Calculated volume per atom, elastic constant C13 and Young's modulus of crystals of space group P-4m2 that contain arsenic

Each row gives volume per atom, elastic constant C13 and Young's modulus for one of 9 crystals of space group P-4m2 that contain arsenic. The values come from PET-OMat-S calculations in UPET.

| crystal | volume per atom (Å³) | C13 (GPa) | Young's modulus (GPa) |
|---|---|---|---|
| Mg4ZnCdAs4 | 21.118 | 37 | 74 |
| In4SbAsP2 | 29.618 | 37 | 63 |
| Al2SbAs | 26.764 | 42 | 83 |
| AlInAs2 | 26.371 | 43 | 79 |
| Ga2AsP | 22.294 | 46 | 105 |
| Al3GaSb2As2 | 26.686 | 41 | 82 |
| Al3CuAs2S2 | 21.008 | 55 | 96 |
| GaAlAs2 | 23.679 | 44 | 98 |
| Na2FeCoAs2 | 17.801 | 29 | 71 |

Of all crystals listed, In4SbAsP2 has the largest volume per atom (29.618 Å³) and Na2FeCoAs2 the smallest (17.801 Å³). For these crystals, the volume per atom and the Young's modulus appear unrelated.